Computed change in volume per atom and distance to the site's neighbours of point defects in crystals that contain germanium

We calculated the change in volume per atom and distance to the site's neighbours of 7 point defects in crystals that contain germanium with GFN1-xTB. The calculations were run in tblite 0.8.0, and the results are collected in the table below.

```json
[
  {"crystal": "Si7Ge", "crystal structure": "P-4m2", "defect": "B-doped, −3% biaxial strain in the (001) plane, cell of 32 atoms", "change in volume (%)": -1.634, "mean distance to neighbours (Å)": 2.1099},
  {"crystal": "Si3Ge", "crystal structure": "Fmm2", "defect": "4.17% P", "change in volume (%)": -0.774, "mean distance to neighbours (Å)": 2.4212},
  {"crystal": "Si3Ge5", "crystal structure": "Cm", "defect": "16.7% P", "change in volume (%)": -0.553, "mean distance to neighbours (Å)": 2.4879},
  {"crystal": "Si3Ge3Sn2", "crystal structure": "Cm", "defect": "12.5% Ga", "change in volume (%)": -0.426, "mean distance to neighbours (Å)": 2.5008},
  {"crystal": "Si5Ge7Sn2", "crystal structure": "R3m", "defect": "Ga-doped, cell of 42 atoms", "change in volume (%)": 0.389, "mean distance to neighbours (Å)": 2.5327},
  {"crystal": "SiGe3", "crystal structure": "R-3m", "defect": "Ga-doped, +1% biaxial strain in the (0001) plane, cell of 32 atoms", "change in volume (%)": 0.465, "mean distance to neighbours (Å)": 2.5259},
  {"crystal": "SiGe", "crystal structure": "Pm", "defect": "8.33% Sb", "change in volume (%)": 0.739, "mean distance to neighbours (Å)": 2.6470}
]
```

Among these crystals the distance to the site's neighbours is largest for SiGe with 8.33% Sb and smallest for B-doped Si7Ge, with values of 2.6470 Å and 2.1099 Å. The change in volume per atom and the distance to the site's neighbours tend to go together here. Where the change in volume per atom is larger, the distance to the site's neighbours is mostly larger as well. Ga-doped SiGe3 and Ga-doped Si5Ge7Sn2 show an exception. The change in volume per atom is larger for Ga-doped SiGe3 (0.465 %, against 0.389 % for Ga-doped Si5Ge7Sn2), yet the distance to the site's neighbours of Ga-doped SiGe3 is smaller: 2.5259 Å against 2.5327 Å.